**Calculated volume per atom and density for crystals of space group Cm**

The table lists volume per atom and density for 8 crystals of space group Cm, calculated with SevenNet-0 in SevenNet. Unlike the other columns, mean atomic mass follows directly from the formula.

| crystal | mean atomic mass (u) | volume per atom (Å³) | density (g/cm³) |
|---|---|---|---|
| GaIn3N4 | 58.78 | 14.96 | 6.523 |
| Ge2Sb2TeSe2S2 | 82.05 | 28.08 | 4.853 |
| CaCuAuSn2 | 107.60 | 23.51 | 7.601 |
| Sc2AlGaInN5 | 37.15 | 11.05 | 5.581 |
| Ga4InSb2As3 | 86.20 | 27.26 | 5.251 |
| Al2Ga3InN6 | 38.50 | 12.02 | 5.317 |
| Li2CuTeS3I | 53.51 | 24.29 | 3.658 |
| Zn5HgTe6 | 107.76 | 30.61 | 5.846 |

As a rule, the entries with larger volumes per atom also show higher mean atomic masses. Ge2Sb2TeSe2S2 and CaCuAuSn2 go against this: Ge2Sb2TeSe2S2 has the larger volume per atom (28.08 Å³ against 23.51 Å³), yet its mean atomic mass is lower, 82.05 u against 107.60 u.